**On the band gap, effective electron mass and mean nearest-neighbour distance of crystals that contain hydrogen**

Calculations with HSE06+D3 in VASP gave the band gap, effective electron mass and mean nearest-neighbour distance of 11 crystals that contain hydrogen, which are collected in the table below.

```
crystal          structure  band gap (eV)  electron mass (mₑ)  mean nearest-neighbour distance (Å)
SiH9C3Cl            P2_1/m           7.24                0.55                                1.218
H4CN2O             P-42_1m           6.69                0.78                                1.074
HgH4C3NCl2             P-1           4.21                1.87                                1.475
H5C5N3O                P-1           3.78                2.01                                1.144
SiH22C16Br6N2F2        P-1           3.64                2.02                                1.300
H5C5SN3                P-1           3.09                2.03                                1.180
H4C8N                  P-1           2.18                2.15                                1.168
MoH3F3                 R3m           4.15                2.59                                1.767
TeH27C17               P-1           2.75                3.97                                1.135
HC4NCl                 P-1           2.37                5.89                                1.314
H6C8S                 P2_1           3.55                6.34                                1.199
```

The effective electron mass and the band gap generally moved in opposite directions: a larger effective electron mass mostly went with a smaller band gap. One exception was H6C8S, whose effective electron mass of 6.34 mₑ was larger than the 2.15 mₑ of H4C8N, while its band gap, 3.55 eV, was larger than that of H4C8N, 2.18 eV. Of the crystals in the table, H6C8S had the largest effective electron mass, at 6.34 mₑ, and SiH9C3Cl the smallest, at 0.55 mₑ.